This table contains 8 films with (001) faces. Their work function, mean nearest-neighbour distance and surface energy were not taken from experiment but calculated with PBE in the unnamed plane-wave code.

```
crystal,crystal structure,film,work function (eV),mean nearest-neighbour distance (Å),surface energy (J/m²)
IrRu2(001),C2/m,12.5 Å,5.042,2.620,3.1
ZrSi2(001),Cmcm,5.5 Å,4.281,2.543,1.6
FeNi2(001),I4/mmm,21.2 Å,4.528,2.489,2.1
Al9Ir2(001),P2_1/c,4.4 Å,4.408,2.458,1.6
NiSi(001),P2_13,9.0 Å,4.725,2.332,0.8
Ni2SiGe(001),P2_1/m,5.8 Å,4.340,2.303,1.3
HfC(001),rock salt,13.9 Å,4.085,2.279,1.7
HfTiN2(001),Pmmn,10.5 Å,3.735,2.172,2.3
```

A tendency is seen for the work function to be larger where the mean nearest-neighbour distance is larger. One deviation is found for ZrSi2(001) and NiSi(001). The mean nearest-neighbour distance is 2.543 Å for ZrSi2(001) and 2.332 Å for NiSi(001), while the work function is 4.281 eV and 4.725 eV, so the work function of ZrSi2(001) is smaller despite its larger mean nearest-neighbour distance. Among the listed crystals, the work function of IrRu2(001) is largest and that of HfTiN2(001) is smallest, with 5.042 eV and 3.735 eV respectively.